**Mean nearest-neighbour distance, longitudinal speed of sound and Debye temperature of crystals that contain palladium**

The mean nearest-neighbour distance, longitudinal speed of sound and Debye temperature shown below for 9 crystals that contain palladium were calculated with MACE-MPA-0, with every run done in MACE.

```
crystal      structure  mean nearest-neighbour distance (Å)  longitudinal speed of sound (km/s)  elastic Debye temperature (K)
AgPd            P4/mmm                               2.8613                                3.82                          243.8
Ga2Pd3Pt3         Fmmm                               2.7833                                4.14                          267.6
Sc4Pd3PtSb4      P-43m                               2.7453                                4.48                          273.5
In3Pd8Bi         P-6m2                               2.7268                                3.62                          180.3
NiPdPt            P3m1                               2.6187                                4.58                          309.5
Fe4PdRu           Cmmm                               2.5099                                5.27                          333.3
PdPt3Si4            Pm                               2.4331                                4.91                          329.8
Ni2Pd3PtSi3       Amm2                               2.3781                                5.11                          347.4
Co3PdRuSi10       Imm2                               2.3312                                6.22                          322.7
```

There is a general trend for the mean nearest-neighbour distance to fall as the longitudinal speed of sound rises, although it does not hold for every crystal. The rule does not hold for every pair. Although Ga2Pd3Pt3 has the higher longitudinal speed of sound (4.14 km/s, compared with 3.62 km/s for In3Pd8Bi), its mean nearest-neighbour distance of 2.7833 Å is larger than the 2.7268 Å of In3Pd8Bi. Co3PdRuSi10 and AgPd mark the lower and upper limits of the mean nearest-neighbour distance, with 2.3312 Å and 2.8613 Å respectively.